# Table of density of states near the Fermi level and lattice parameter a for crystals of the Cu3Au type

We ran r2SCAN+SOC calculations in the unnamed plane-wave code for 10 crystals of the Cu3Au type. The table shows the resulting density of states near the Fermi level and lattice parameter a.

| crystal | DOS within 0.2 eV of the Fermi level (states/eV per atom) | a (Å) |
|---|---|---|
| La3In | 1.38 | 5.08 |
| CaSn3 | 0.30 | 4.74 |
| ThPt3 | 0.61 | 4.21 |
| PaIr3 | 0.43 | 4.06 |
| Pt3Sn | 0.29 | 4.02 |
| TaPt3 | 1.11 | 3.97 |
| TaRu3 | 1.05 | 3.87 |
| NbRh3 | 0.53 | 3.87 |
| TaRh3 | 0.49 | 3.86 |
| Cu3Pd | 0.35 | 3.67 |

Sorting by density of states near the Fermi level does not bring any clear order into the lattice parameter a. The lattice parameter a ranges from 3.67 Å for Cu3Pd to 5.08 Å for La3In.